## Effective hole mass and minimum direct gap of crystals of three elements

The table holds calculated effective hole mass and minimum direct gap. It covers 12 crystals of three elements. The calculations used LDA in SIESTA 5.4.2.

| crystal | structure | hole mass (mₑ) | minimum direct gap (eV) |
|---|---|---|---|
| Ga2In3P5 | I-4m2 | 0.16 | 0.969 |
| GaInS2 | P3m1 | 0.29 | 0.977 |
| Zn6Te5S | P31m | 0.24 | 1.161 |
| NaLi5Sb2 | P3m1 | 0.45 | 1.525 |
| TiSnCl6 | Fm-3m | 0.33 | 1.527 |
| Mo2SeS3 | P-3m1 | 0.82 | 1.638 |
| Al2GaP3 | P3m1 | 0.34 | 1.685 |
| ZrPtGe | half-Heusler | 0.41 | 1.900 |
| SiGe3O8 | Immm | 1.24 | 2.077 |
| InAlN2 | R-3m | 0.67 | 2.233 |
| ScGaN2 | P-4m2 | 1.21 | 2.989 |
| Si3GeO8 | C2/m | 1.25 | 3.792 |

There is a positive tendency. Where the minimum direct gap is larger, the effective hole mass is mostly larger too. Not every pair fits. For Al2GaP3 the minimum direct gap is 1.685 eV and the effective hole mass is 0.34 mₑ. For NaLi5Sb2 they are 1.525 eV and 0.45 mₑ. The effective hole mass of Al2GaP3 is smaller, although its minimum direct gap is larger. The largest minimum direct gap belongs to Si3GeO8, at 3.792 eV. The smallest minimum direct gap belongs to Ga2In3P5, at 0.969 eV. Crystals that contain germanium: 3 entries, mean minimum direct gap 2.590 eV. All others: mean minimum direct gap 1.634 eV.